Listed here are 17 films that contain antimony with their electron affinity and ionisation energy, as calculated with PBE in CP2K. Before these calculations I relaxed the crystal structures with a different method, PBEsol.

```json
[
  {"crystal": "Al2Ga3Sb5(11-20)", "crystal structure": "R3m", "film": "8.7 Å", "electron affinity (eV)": 4.0, "ionisation energy (eV)": 4.67},
  {"crystal": "VSbTe4(100)", "crystal structure": "Pmn2_1", "film": "3.6 Å", "electron affinity (eV)": 4.3, "ionisation energy (eV)": 4.93},
  {"crystal": "InAlSb2(11-20)", "crystal structure": "R3m", "film": "6.7 Å", "electron affinity (eV)": 4.7, "ionisation energy (eV)": 4.73},
  {"crystal": "Al4GaSb2P3(11-20)", "crystal structure": "R3m", "film": "8.1 Å", "electron affinity (eV)": 4.3, "ionisation energy (eV)": 5.18},
  {"crystal": "Al3Ga2Sb5(100)", "crystal structure": "C2", "film": "9.7 Å", "electron affinity (eV)": 4.0, "ionisation energy (eV)": 4.57},
  {"crystal": "Al3Ga2Sb2As3(11-20)", "crystal structure": "R3m", "film": "4.2 Å", "electron affinity (eV)": 3.7, "ionisation energy (eV)": 5.24},
  {"crystal": "Sb4Te3Se3(010)", "crystal structure": "C2/m", "film": "6.2 Å", "electron affinity (eV)": 4.8, "ionisation energy (eV)": 4.78},
  {"crystal": "Al2SbP(11-20)", "crystal structure": "P3m1", "film": "4.1 Å", "electron affinity (eV)": 3.9, "ionisation energy (eV)": 5.60},
  {"crystal": "BaTaSbO6(11-20)", "crystal structure": "P312", "film": "5.4 Å", "electron affinity (eV)": 3.8, "ionisation energy (eV)": 6.37},
  {"crystal": "K3Sb(110)", "crystal structure": "Fm-3m", "film": "8.9 Å", "electron affinity (eV)": 2.7, "ionisation energy (eV)": 2.85},
  {"crystal": "Ga5Sb3As2(11-20)", "crystal structure": "R3m", "film": "6.3 Å", "electron affinity (eV)": 4.5, "ionisation energy (eV)": 4.63},
  {"crystal": "AlIn2SbAs2(11-20)", "crystal structure": "P3m1", "film": "8.6 Å", "electron affinity (eV)": 3.9, "ionisation energy (eV)": 4.91},
  {"crystal": "Al2In3SbP4(010)", "crystal structure": "Cm", "film": "6.2 Å", "electron affinity (eV)": 4.8, "ionisation energy (eV)": 5.31},
  {"crystal": "Al2SbAs(11-20)", "crystal structure": "P3m1", "film": "8.4 Å", "electron affinity (eV)": 3.9, "ionisation energy (eV)": 5.22},
  {"crystal": "In3Sb2As(11-20)", "crystal structure": "P3m1", "film": "6.8 Å", "electron affinity (eV)": 4.4, "ionisation energy (eV)": 4.69},
  {"crystal": "CaSb2(100)", "crystal structure": "Cmcm", "film": "4.6 Å", "electron affinity (eV)": 3.8, "ionisation energy (eV)": 3.92},
  {"crystal": "AlGaInSb3(100)", "crystal structure": "Imm2", "film": "11.1 Å", "electron affinity (eV)": 4.1, "ionisation energy (eV)": 4.59}
]
```

The ionisation energy does not follow the electron affinity in any clear way here. Taking only the 3 crystals that contain phosphorus, I get a mean ionisation energy of 5.36 eV. For the rest the mean is 4.72 eV.